Each of the 13 crystals of 5 elements in the table has been treated with PBE in CP2K 2026.2, and the mean nearest-neighbour distance, band gap and effective electron mass given there are the results of these calculations.

```
crystal,structure,mean nearest-neighbour distance (Å),band gap (eV),electron mass (mₑ)
SrHfTiPbO6,Pmmm,2.167,2.158,0.8
Zn4CdTe2Se2S,Cm,2.502,0.704,0.1
SrCa2Zr2Nb2O12,R-3m,2.136,2.135,0.6
BaSr2MgSn2O8,P-3m1,2.097,2.138,0.3
Zn2Cd3Te2Se2S,Cm,2.574,0.333,0.1
Hg3WPb3Sb2O14,P321,2.027,1.727,0.8
ZrAlAg2BO6,R3m,1.798,0.961,0.4
ZrSiGePbO8,P2,1.905,1.128,0.3
ZrZn2Cu4GeS8,Amm2,2.326,0.388,0.2
BaSrTiPbO6,Cm,2.135,1.338,0.4
ZrHfGeSnO6,R3m,2.057,3.133,0.5
Ba2NaCu2AgO4,P-1,2.077,1.504,1.0
BaZrHfPbO6,Pmmm,2.263,3.367,0.6
```

Similar as they are in band gap (2.158 eV for SrHfTiPbO6, 2.138 eV for BaSr2MgSn2O8), these two crystals are far apart in effective electron mass (0.8 mₑ and 0.3 mₑ). Where the band gap is larger, the effective electron mass is usually larger too. The tendency is not without exceptions. Thus ZrHfGeSnO6 has a larger band gap than Ba2NaCu2AgO4 (3.133 eV against 1.504 eV), yet its effective electron mass is smaller: 0.5 mₑ compared with 1.0 mₑ. Of the crystals listed, 3 contain sulfur. Their mean effective electron mass is 0.1 mₑ, against 0.6 mₑ for the remainder.